Computed Young's modulus, transverse speed of sound and maximum zone-centre phonon frequency without LO shift of crystals of space group Pmm2

We calculated Young's modulus, transverse speed of sound and maximum zone-centre phonon frequency without LO shift for 15 crystals of space group Pmm2. The method was EAM, and the program was LAMMPS 22 Jul 2025.

```
crystal      Young's modulus (GPa)  transverse speed of sound (km/s)  max. phonon at Γ, no LO shift (cm⁻¹)
FeCo2Ni                      151.5                               2.6                                307.52
Co6NiPd                      162.1                               2.5                                307.46
Co6CuPd                      151.2                               2.5                                304.98
CoCu3                        140.7                               2.5                                277.04
CoNi2Pd                      143.2                               2.3                                277.97
Fe3Co4Pd4Pt                  153.4                               2.3                                260.69
FeCo2Pd                      129.9                               2.2                                280.16
CoNiPd2                      137.4                               2.2                                255.54
Fe2Ni4PdPt                   146.1                               2.2                                286.83
FeNiCuPd                     114.0                               2.1                                266.91
CoAg3                        107.6                               2.0                                197.48
CoCuAg2                       93.3                               1.9                                212.83
TiAlAg6                       83.2                               1.9                                220.63
FeCo2Pt                      124.7                               1.8                                303.45
Fe2PdPt                      112.6                               1.7                                258.85
```

The Young's modulus and the transverse speed of sound tend to rise together. FeCo2Pt and CoAg3 go against the tendency. The Young's modulus is higher for FeCo2Pt, at 124.7 GPa against 107.6 GPa. Its transverse speed of sound is still lower, at 1.8 km/s against 2.0 km/s. The mean transverse speed of sound is 1.9 km/s among the 3 crystals that contain silver. It is 2.2 km/s among the others.